# Computed ionisation energy and minimum direct gap for a set of films that contain oxygen

For 10 films that contain oxygen, the ionisation energy and minimum direct gap were calculated with r2SCAN, using GPAW 26.7.0. The results are gathered in the table below.

```json
[
  {"crystal": "GeSnO4(100)", "crystal structure": "P-42_1m", "film": "4.6 Å", "ionisation energy (eV)": 8.788, "minimum direct gap (eV)": 3.32},
  {"crystal": "NbSi2BiO8(100)", "crystal structure": "I-4m2", "film": "6.8 Å", "ionisation energy (eV)": 6.880, "minimum direct gap (eV)": 2.52},
  {"crystal": "NbAlO4(001)", "crystal structure": "C2/m", "film": "6.2 Å", "ionisation energy (eV)": 7.123, "minimum direct gap (eV)": 4.15},
  {"crystal": "SiGeO4(110)", "crystal structure": "I4_1md", "film": "6.5 Å", "ionisation energy (eV)": 8.892, "minimum direct gap (eV)": 3.73},
  {"crystal": "TaRhO4(110)", "crystal structure": "I4_1md", "film": "7.1 Å", "ionisation energy (eV)": 6.803, "minimum direct gap (eV)": 0.75},
  {"crystal": "CaSO4(001)", "crystal structure": "Cmcm", "film": "3.5 Å", "ionisation energy (eV)": 7.143, "minimum direct gap (eV)": 6.17},
  {"crystal": "V2O5(010)", "crystal structure": "Pmmn", "film": "5.8 Å", "ionisation energy (eV)": 6.918, "minimum direct gap (eV)": 2.10},
  {"crystal": "ZrHfO4(110)", "crystal structure": "I4_1/a", "film": "3.6 Å", "ionisation energy (eV)": 6.413, "minimum direct gap (eV)": 4.27},
  {"crystal": "Ba2CaMoO6(110)", "crystal structure": "Fm-3m", "film": "5.9 Å", "ionisation energy (eV)": 4.881, "minimum direct gap (eV)": 2.97},
  {"crystal": "TiO2(110)", "crystal structure": "rutile", "film": "9.7 Å", "ionisation energy (eV)": 7.705, "minimum direct gap (eV)": 1.76}
]
```

The minimum direct gap of CaSO4(001), 6.17 eV, is the largest in the table, while that of TaRhO4(110), 0.75 eV, is the smallest. In this table the minimum direct gap and the ionisation energy show no clear relation to each other.